The table below lists maximum shift of a host atom, defect formation energy and outward shift of the neighbours for 13 aluminium vacancies in crystals that contain nitrogen, all calculated with MACE-MPA-0 in MACE 0.3.16.

```
crystal     crystal structure                                                                               defect  max. shift of a host atom (Å)  defect formation energy (eV)  mean outward shift of neighbours (Å)
Ti2AlN3                  C2/m                                                         Al vacancy, cell of 35 atoms                          0.155                           0.6                                 0.141
Al2PN                    P3m1                                           Al vacancy (3-fold site), cell of 35 atoms                          0.477                           2.6                                 0.477
AlGaPN                   P3m1                                           Al vacancy (next to 3 N), cell of 35 atoms                          0.787                           3.7                                 0.787
AlN                  wurtzite               Al vacancy, +2.4% biaxial strain in the (0001) plane, cell of 47 atoms                          0.255                           5.0                                 0.253
Sc3Al2InN6                 C2                                           Al vacancy (site 2 of 2), cell of 35 atoms                          0.208                           5.4                                 0.185
YScAl2N4                 R-3m                                                         Al vacancy, cell of 31 atoms                          0.165                           6.0                                 0.137
Y3Al2InN6                P31m                                                         Al vacancy, cell of 35 atoms                          0.591                           6.2                                 0.503
ScAlN2                    R3m                                                         Al vacancy, cell of 27 atoms                          0.598                           7.2                                 0.501
Al4GaInN6                  Cm                                           Al vacancy (site 4 of 4), cell of 35 atoms                          0.319                           8.2                                 0.225
Al2GaInN4                  Pm                                           Al vacancy (site 1 of 2), cell of 31 atoms                          0.410                           8.2                                 0.372
Al3InN4                  P3m1                                           Al vacancy (site 1 of 3), cell of 31 atoms                          0.241                           8.4                                 0.231
Al5GaN6                  P3m1                                           Al vacancy (site 1 of 5), cell of 47 atoms                          0.331                           8.5                                 0.207
GaAlN2                     Cm  Al vacancy (site 1 of 2), −3.6% biaxial strain in the (100) plane, cell of 31 atoms                          0.219                           8.6                                 0.148
```

The Al vacancy in AlGaPN has the largest maximum shift of a host atom here (0.787 Å), and the Al vacancy in Ti2AlN3 the smallest (0.155 Å). By and large, the maximum shift of a host atom is larger for crystals whose outward shift of the neighbours is larger. The Al vacancy in AlN goes against this: its outward shift of the neighbours is larger than that of the Al vacancy in Al5GaN6 (0.253 Å against 0.207 Å), yet its maximum shift of a host atom is smaller, 0.255 Å against 0.331 Å.

The defects are neutral, and their energies are for atoms exchanged with the pure elements.